Point defects in crystals that contain calcium: change in volume per atom and distance to the site's neighbours

Here we collect 9 point defects in crystals that contain calcium. For each, the change in volume per atom and distance to the site's neighbours were calculated with PET-OMat-S, using UPET 0.3.1.

```
crystal      crystal structure                                                                defect  change in volume (%)  mean distance to neighbours (Å)
CaLiCu4                   Cmmm                     16.7% Zr, +0.5% biaxial strain in the (100) plane                −0.798                            3.134
Ca2AsCl                   P3m1  Sc-doped, +1.5% biaxial strain in the (0001) plane, cell of 36 atoms                −0.557                            2.843
CaGa2O4                 spinel                                            Cd-doped, cell of 28 atoms                −0.499                            2.171
CaZn5Cd2O8                P3m1                                                                25% In                 0.286                            2.191
CaP                      P-62m                                            Sb-doped, cell of 72 atoms                 0.979                            2.591
CaCd2C3N6                 C2/m                                                               8.33% O                 1.233                            1.223
CaIrSi3                   I4mm                                            In-doped, cell of 25 atoms                 2.864                            2.759
CaV2O5                    Pmmn                                                                25% Nb                 3.061                            1.810
Ca2Mg4Bi3As               P3m1                                                                25% In                 3.093                            3.284
```

For this set of crystals, the distance to the site's neighbours and the change in volume per atom vary without any clear link between them. Ca2Mg4Bi3As with 25% In has the largest change in volume per atom of the table, 3.093 %. At the other end is CaLiCu4 with 16.7% Zr, with −0.798 %.